The table lists the Fermi velocity and density of states near the Fermi level of 9 crystals that contain nickel, as calculated with SCAN in GPAW. Before these calculations, the structures were relaxed with PBE. The mean atomic mass follows from the chemical formula alone and is not a result of the calculations.

```
crystal      structure  mean atomic mass (u)  mean Fermi velocity (×10⁵ m/s)  DOS within 0.2 eV of the Fermi level (states/eV per atom)
GaNiCuAu         F-43m                  97.2                             7.8                                                       0.45
NiMo            P4/mmm                  77.3                             4.1                                                       0.96
ZrNi              Cmcm                  75.0                             3.6                                                       0.56
NiAs         NiAs type                  66.8                             5.7                                                       0.54
NiGe         CsCl type                  65.7                             6.7                                                       0.48
NiGe       zinc blende                  65.7                             8.0                                                       0.52
NiPdSi    half-Heusler                  64.4                             4.8                                                       0.63
FeNi            P4/mmm                  57.3                             5.4                                                       0.60
AlNiCu            P3m1                  49.7                             5.1                                                       0.52
```

In most cases, the crystals with a higher density of states near the Fermi level are those with a lower Fermi velocity. One exception concerns NiPdSi and ZrNi. The density of states near the Fermi level is higher for NiPdSi (0.63 states/eV per atom) than for ZrNi (0.56 states/eV per atom), while the Fermi velocity of NiPdSi, at 4.8 ×10⁵ m/s, is higher than that of ZrNi, at 3.6 ×10⁵ m/s.